For 11 phosphorus vacancies, we calculated the outward shift of the neighbours, maximum shift of a host atom and defect formation energy with PBEsol, using Quantum ESPRESSO 7.5, and the results are collected in the table below.

```
crystal,crystal structure,defect,mean outward shift of neighbours (Å),max. shift of a host atom (Å),defect formation energy (eV)
NbP,I4_1md,"P vacancy, cell of 35 atoms",0.01,0.048,4.33
Y2PCl3,P4/mmm,"P vacancy, cell of 23 atoms",0.18,0.181,1.71
Au2P3,C2/m,"P vacancy (3-fold site), cell of 29 atoms",-0.21,0.217,1.78
Y2PF3,Cmmm,"P vacancy, cell of 23 atoms",0.06,0.219,3.30
Al2InPN2,P3m1,"P vacancy, cell of 23 atoms",-0.13,0.220,2.04
NbPS,Immm,"P vacancy, cell of 29 atoms",-0.01,0.222,1.68
InP,zinc blende,"P vacancy, cell of 31 atoms",-0.25,0.251,2.26
AlP,wurtzite,"P vacancy, cell of 35 atoms",-0.21,0.349,2.85
CdP2,Pna2_1,"P vacancy (site 1 of 2), cell of 23 atoms",-0.30,0.421,2.22
GaP,R-3m,"P vacancy, +0.75% biaxial strain in the (0001) plane, cell of 27 atoms",-0.23,0.460,2.62
In4SbP3,I-42m,"P vacancy (site 2 of 2), cell of 31 atoms",-0.14,0.798,2.17
```

Among these crystals, the P vacancy in In4SbP3 has the largest maximum shift of a host atom at 0.798 Å, while the P vacancy in NbP has the smallest at 0.048 Å. As a rule, though not without exceptions, a larger outward shift of the neighbours goes along with a smaller maximum shift of a host atom in this set. Compare the P vacancy in In4SbP3 with the P vacancy in InP. The outward shift of the neighbours is larger for the P vacancy in In4SbP3 (-0.14 Å against -0.25 Å), but the maximum shift of a host atom of the P vacancy in In4SbP3 is larger (0.798 Å against 0.251 Å). The defects are neutral, and their energies refer to atoms exchanged with the pure elements.